**Results for crystals that contain silicon: band gaps**

For 16 crystals that contain silicon we compute the band gaps with PBE0 in the unnamed plane-wave code. The table gives the values. We first relax all structures with PBEsol and then run the calculations on them. The column for the mean atomic mass follows from each formula and needs no calculation.

```
crystal      structure  band gap (eV)  mean atomic mass (u)
W2MoSi6           C222            0.9                  70.2
Si2GeSn           P31m            1.5                  61.9
HfSiSn2O8         P3m1            5.4                  47.7
HfSiO4            P2_1            7.1                  45.1
HfSi2O6           C222            7.4                  36.7
YSc2GaSiO8          Cm            5.8                  31.1
Si4GeSnO12        C222            6.3                  27.5
SiGeO4              C2            6.8                  27.5
SiGeO4          C222_1            7.1                  27.5
ZrSi2O6           C222            7.5                  27.0
TiSiC2             R3m            2.8                  25.0
TiSiC2            Ima2            2.9                  25.0
Si4GeC5          I-4m2            2.9                  24.5
TiSi2O6           C222            6.8                  22.2
Mg3ZnSi4O12         C2            6.8                  22.1
TiSi4C5          I-4m2            2.5                  22.0
```

Among the crystals, ZrSi2O6 reaches the largest band gap with 7.5 eV, while W2MoSi6 shows the smallest band gap with 0.9 eV. For these crystals, knowing the mean atomic mass tells us little about the band gap.